Calculations with PBEsol, carried out in GPAW, gave the change in volume per atom and distance to the site's neighbours of 11 point defects in crystals that contain germanium shown in the table.

```
crystal      crystal structure                                          defect  change in volume (%)  mean distance to neighbours (Å)
HfTiSi3Ge                   C2                                          25% Sb                   1.8                            2.821
SiGe7                      R3m                      As-doped, cell of 32 atoms                   1.2                            2.511
Ti5Ge3                P6_3/mcm                      Zr-doped, cell of 32 atoms                   1.0                            3.053
Ge                     diamond                                        3.12% As                   0.9                            2.516
SiGe3                    P-6m2                      Al-doped, cell of 32 atoms                   0.7                            2.442
Si11Ge                    P3m1                      Al-doped, cell of 48 atoms                   0.5                            2.422
Rb2Zn3GeAs4               C222                                         12.5% S                   0.4                            2.512
Si4Ge7Sn                  P3m1                                         6.25% P                   0.0                            2.498
SiGe                      Pmna  6.25% P, −3% biaxial strain in the (001) plane                  −0.1                            2.364
Si3Ge5                    P3m1                       P-doped, cell of 48 atoms                  −0.3                            2.363
Si5Ge2                    Imm2                       P-doped, cell of 28 atoms                  −1.4                            2.341
```

Crystals with a larger distance to the site's neighbours generally had a larger change in volume per atom, although the trend was not strict. An exception was Ge with 3.12% As, whose distance to the site's neighbours of 2.516 Å exceeded the 2.511 Å of As-doped SiGe7, while its change in volume per atom of 0.9 % was smaller than the 1.2 % of As-doped SiGe7. A further exception was found for Rb2Zn3GeAs4 with 12.5% S and Al-doped SiGe3. Although the distance to the site's neighbours of Rb2Zn3GeAs4 with 12.5% S was larger (2.512 Å vs. 2.442 Å), its change in volume per atom of 0.4 % was smaller than the 0.7 % of Al-doped SiGe3.